What you see in the table are the band gap, density and volume per atom of 13 crystals that contain selenium, calculated with HSE06+D3 using VASP. Keep in mind that the mean atomic mass comes from the formula, not from the calculations.

```
crystal,structure,band gap (eV),mean atomic mass (u),density (g/cm³),volume per atom (Å³)
Bi6Te3Se4S2,C2/m,1.53,134,7.3,30.4
Bi6Te3SeS5,Cm,1.83,125,7.0,29.5
In8Se5S3,Cm,1.38,88,5.0,29.1
AlIn2Se3,P1,1.83,82,4.8,28.4
SbAs3Se6,Pmc2_1,1.00,82,5.3,25.5
ZrSe3,P2_1/m,1.18,82,5.6,24.2
In8SeS7,R3m,1.66,76,4.6,27.5
Ga4Se3S,Pm,2.10,68,4.7,24.4
Al3InSe4,Cm,1.97,64,4.0,26.5
MgPSe3,R-3,3.07,58,4.0,24.2
P8Se11S,P1,2.81,57,3.6,26.3
Si2SeS3,P-3m1,1.81,39,3.3,19.2
H3SeC4,P2_1/c,3.28,16,2.1,12.7
```

The band gap is largest for H3SeC4 (3.28 eV) and smallest for SbAs3Se6 (1.00 eV). The band gap and the density mostly pull in opposite directions here. Where the band gap is larger, the density is usually lower.

Ga4Se3S and Si2SeS3 go against the trend. Ga4Se3S has the larger band gap of the two (2.10 eV versus 1.81 eV), but its density of 4.7 g/cm³ is higher than the 3.3 g/cm³ we get for Si2SeS3. Take Bi6Te3SeS5 and Si2SeS3, with band gap values of 1.83 eV and 1.81 eV. Those are nearly the same, but the density comes out as 7.0 g/cm³ for Bi6Te3SeS5 and 3.3 g/cm³ for Si2SeS3.